**Lattice parameter a and formation energy of crystals of space group I-42m**

We calculated the lattice parameter a and formation energy of 6 crystals of space group I-42m with vdW-DF-cx. The runs were done in SIESTA 5.4.2. The table shows the results.

```
crystal      a (Å)  formation energy (eV/atom)
Cs3TaO8     7.3928                       -1.73
Rb3TaO8     7.1041                       -1.69
K3TaO8      6.8357                       -1.68
K3NbO8      6.8258                       -1.67
TiZnCu2Se4  5.6720                       -0.49
ZnCu2PbSe4  5.8676                       -0.22
```

The formation energy and the lattice parameter a tend to move in opposite directions. A higher formation energy mostly goes with a smaller lattice parameter a. Compare ZnCu2PbSe4 and TiZnCu2Se4. ZnCu2PbSe4 has a higher formation energy, -0.22 eV/atom against -0.49 eV/atom. Yet its lattice parameter a is larger, 5.8676 Å against 5.6720 Å. Mean formation energy of the 3 crystals that contain tantalum: -1.70 eV/atom. Mean formation energy of the others: -0.79 eV/atom.